For 12 crystals of space group P4/nmm, the table gives the c-axis Drude plasma energy, lattice parameter a and density. These are calculated values, obtained with PBE in VASP 6.6.1. No calculation is behind the mean atomic mass. It is fixed by the composition given in the formula.

\begin{tabular}{lrrrr}
\hline
crystal & c-axis Drude plasma energy (eV) & mean atomic mass (u) & a (Å) & density (g/cm³) \\
\hline
ZrS & 2.88 & 61.64 & 3.61 & 5.7 \\
TiCd & 3.74 & 80.14 & 2.91 & 6.9 \\
ZrCd & 4.34 & 101.82 & 3.12 & 7.6 \\
CoAg & 5.32 & 83.40 & 2.80 & 9.6 \\
NiTc & 5.83 & 77.85 & 2.63 & 10.3 \\
CuPd & 5.73 & 84.98 & 2.76 & 10.3 \\
HfCd & 4.03 & 145.45 & 3.07 & 11.1 \\
WMo & 7.22 & 139.90 & 3.17 & 14.5 \\
RhIr & 8.36 & 147.56 & 2.73 & 17.2 \\
IrRu & 8.63 & 146.64 & 2.71 & 17.2 \\
TaRe & 4.14 & 183.58 & 3.19 & 18.5 \\
AuPt & 4.50 & 196.03 & 2.84 & 19.5 \\
\hline
\end{tabular}

The c-axis Drude plasma energy mostly runs against the lattice parameter a. Crystals whose lattice parameter a is larger generally show a lower c-axis Drude plasma energy. There are exceptions, WMo among them. Its lattice parameter a (3.17 Å) is larger than that of AuPt (2.84 Å), while its c-axis Drude plasma energy (7.22 eV) is higher than that of AuPt (4.50 eV). ZrCd is another exception. Its lattice parameter a is larger than that of TiCd (3.12 Å against 2.91 Å), yet its c-axis Drude plasma energy, at 4.34 eV, is higher than the 3.74 eV of TiCd. Averaged over the 3 crystals that contain cadmium, the c-axis Drude plasma energy is 4.04 eV, compared with 5.85 eV for the rest. The lattice parameter a barely separates CuPd from RhIr, 2.76 Å against 2.73 Å, while the c-axis Drude plasma energy does: 5.73 eV for CuPd and 8.36 eV for RhIr.